# Crystals of three elements, calculated volume per atom and density

The following table contains calculated values of the volume per atom and density for 6 crystals of three elements. The calculations were carried out in VASP with PBE+D3(BJ).

\begin{tabular}{lrrr}
\hline
crystal & structure & volume per atom (Å³) & density (g/cm³) \\
\hline
B2SbN3 & P-6m2 & 12.0 & 4.274 \\
ZnSnO2 & P3m1 & 15.4 & 5.844 \\
ReMoS4 & Pmma & 17.0 & 6.674 \\
NbVSe4 & P-6m2 & 20.3 & 6.280 \\
Sn2Te3S & P2/m & 28.2 & 6.401 \\
In3SbTe6 & R3m & 30.4 & 6.733 \\
\hline
\end{tabular}

In this set, the density is highest for In3SbTe6 and lowest for B2SbN3, with values of 6.733 g/cm³ and 4.274 g/cm³. As a rule, the crystals with the higher density are also those with the larger volume per atom. ReMoS4 and NbVSe4 run against this tendency. Although ReMoS4 has the higher density (6.674 g/cm³, compared with 6.280 g/cm³ for NbVSe4), its volume per atom of 17.0 Å³ is smaller than the 20.3 Å³ of NbVSe4. Density equals mean atomic mass over volume per atom. If the mass is given in u and the volume in Å³, a factor of 1.6605 converts the result to g/cm³. A similar density does not imply a similar volume per atom: ReMoS4 and In3SbTe6, at 6.674 g/cm³ and 6.733 g/cm³, have a volume per atom of 17.0 Å³ and 30.4 Å³ respectively.